**The ionisation energy, mean nearest-neighbour distance and minimum direct gap of films with (10-10) faces**

We collect here the ionisation energy, mean nearest-neighbour distance and minimum direct gap of 10 films with (10-10) faces. r2SCAN calculations in the unnamed code provide every value.

| crystal | crystal structure | film | ionisation energy (eV) | mean nearest-neighbour distance (Å) | minimum direct gap (eV) |
|---|---|---|---|---|---|
| ZnHgS2(10-10) | P6_3mc | 3.4 Å | 5.6 | 2.2964 | 1.7 |
| Mg2SnS3(10-10) | P-3m1 | 9.8 Å | 4.3 | 2.4837 | 1.3 |
| MgZn2Cd3O6(10-10) | P31m | 5.1 Å | 6.0 | 1.9531 | 1.7 |
| Mg3Zn2CdO6(10-10) | P31m | 10.0 Å | 6.1 | 1.9435 | 2.2 |
| CdS(10-10) | wurtzite | 10.7 Å | 6.2 | 2.4850 | 1.9 |
| Al2Ga2In2Sb3As3(10-10) | – | 7 Å, Sb at the surface | 4.2 | 2.5306 | 0.4 |
| SiO2(10-10) | P3_121 | 7.2 Å | 7.6 | 1.5561 | 2.8 |
| Al3In3SbAs3P2(10-10) | P31m | 18.6 Å | 5.1 | 2.4695 | 1.4 |
| AcN(10-10) | wurtzite | 11.0 Å | 1.9 | 2.4313 | 0.7 |
| InP(10-10) | wurtzite | 3.6 Å | 5.5 | 2.4873 | 2.1 |

The ionisation energy ranges from 1.9 eV for AcN(10-10) to 7.6 eV for SiO2(10-10). The minimum direct gap and the ionisation energy mostly rise together in this table. Compare InP(10-10) with MgZn2Cd3O6(10-10): the minimum direct gap of InP(10-10), 2.1 eV, exceeds that of MgZn2Cd3O6(10-10), 1.7 eV, yet the ionisation energy of InP(10-10), 5.5 eV, is lower than the 6.0 eV of MgZn2Cd3O6(10-10). The 3 crystals that contain oxygen have a mean ionisation energy of 6.6 eV, the others one of 4.7 eV.